The 13 crystals of the Cu3Au type that contain nickel in the table are listed with their maximum zone-centre phonon frequency without LO shift, longitudinal speed of sound and lattice parameter a. These were obtained from calculations with MACE-MPA-0 in MACE 0.3.16.

| crystal | max. phonon at Γ, no LO shift (cm⁻¹) | longitudinal speed of sound (km/s) | a (Å) |
|---|---|---|---|
| Ni3Si | 299.8 | 6.57 | 3.51 |
| TiNi3 | 267.1 | 6.46 | 3.61 |
| FeNi3 | 267.7 | 6.37 | 3.55 |
| MnNi3 | 263.8 | 6.22 | 3.58 |
| ZrNi3 | 232.6 | 5.96 | 3.76 |
| NiMo3 | 202.7 | 5.79 | 3.87 |
| Ni3Ge | 256.4 | 5.77 | 3.58 |
| Ni3Cu | 262.1 | 5.70 | 3.55 |
| Ni3Pd | 240.9 | 5.68 | 3.65 |
| YNi3 | 224.1 | 5.20 | 3.87 |
| Ni3Au | 224.8 | 4.74 | 3.70 |
| NiW3 | 155.4 | 4.72 | 3.88 |
| NiPt3 | 193.1 | 4.32 | 3.88 |

In most cases, a crystal whose maximum zone-centre phonon frequency without LO shift is higher has a smaller lattice parameter a. An exception: TiNi3, with a higher maximum zone-centre phonon frequency without LO shift than Ni3Cu (267.1 cm⁻¹ against 262.1 cm⁻¹), has a lattice parameter a of 3.61 Å, which is larger than the 3.55 Å of Ni3Cu. The maximum zone-centre phonon frequency without LO shift ranges from 155.4 cm⁻¹ for NiW3 to 299.8 cm⁻¹ for Ni3Si.